For 15 point defects in crystals that contain vanadium, the change in volume per atom and distance to the site's neighbours were calculated with SevenNet-0 using SevenNet, and the results are collected in the table below.

```json
[
  {"crystal": "TaVC2", "crystal structure": "P4/mmm", "defect": "25% W", "change in volume (%)": 2.02, "mean distance to neighbours (Å)": 2.216},
  {"crystal": "Ta3VO10", "crystal structure": "Pm", "defect": "10% N", "change in volume (%)": 0.52, "mean distance to neighbours (Å)": 2.073},
  {"crystal": "VCu3Se4", "crystal structure": "P-43m", "defect": "Zn-doped, cell of 32 atoms", "change in volume (%)": 0.93, "mean distance to neighbours (Å)": 2.487},
  {"crystal": "V2AlC", "crystal structure": "P6_3/mmc", "defect": "12.5% Cl", "change in volume (%)": 1.44, "mean distance to neighbours (Å)": 2.157},
  {"crystal": "VO2", "crystal structure": "P4_2/mnm", "defect": "W-doped, cell of 24 atoms", "change in volume (%)": 3.76, "mean distance to neighbours (Å)": 1.944},
  {"crystal": "YVO4", "crystal structure": "I4_1/a", "defect": "Ta-doped, cell of 24 atoms", "change in volume (%)": 1.38, "mean distance to neighbours (Å)": 1.882},
  {"crystal": "V2SiC", "crystal structure": "R-3m", "defect": "25% N", "change in volume (%)": -1.70, "mean distance to neighbours (Å)": 1.979},
  {"crystal": "TiVFe2", "crystal structure": "P4/mmm", "defect": "12.5% Sc, +1% biaxial strain in the (001) plane", "change in volume (%)": 1.14, "mean distance to neighbours (Å)": 2.697},
  {"crystal": "Ba3V2O8", "crystal structure": "R-3m", "defect": "12.5% P", "change in volume (%)": 13.98, "mean distance to neighbours (Å)": 2.115},
  {"crystal": "TiVO3", "crystal structure": "R3c", "defect": "Mg-doped, cell of 40 atoms", "change in volume (%)": -0.48, "mean distance to neighbours (Å)": 2.125},
  {"crystal": "VWN2", "crystal structure": "Imm2", "defect": "Mn-doped, cell of 32 atoms", "change in volume (%)": 0.09, "mean distance to neighbours (Å)": 2.198},
  {"crystal": "V2Cd2O7", "crystal structure": "C2/m", "defect": "F-doped, cell of 33 atoms", "change in volume (%)": 0.29, "mean distance to neighbours (Å)": 2.014},
  {"crystal": "LuVO4", "crystal structure": "I4_1/a", "defect": "Ta-doped, cell of 24 atoms", "change in volume (%)": 1.37, "mean distance to neighbours (Å)": 1.886},
  {"crystal": "VCoNiSi3", "crystal structure": "R3m", "defect": "Mn-doped, cell of 24 atoms", "change in volume (%)": -0.17, "mean distance to neighbours (Å)": 2.447},
  {"crystal": "VAlC2", "crystal structure": "P3m1", "defect": "Ti-doped, +2% biaxial strain in the (0001) plane, cell of 32 atoms", "change in volume (%)": 0.63, "mean distance to neighbours (Å)": 2.105}
]
```

At 13.98 %, the change in volume per atom of Ba3V2O8 with 12.5% P exceeds that of every other entry, and at -1.70 %, the change in volume per atom of V2SiC with 25% N is below all the rest. Within this set, knowing the distance to the site's neighbours of a crystal says little about its change in volume per atom.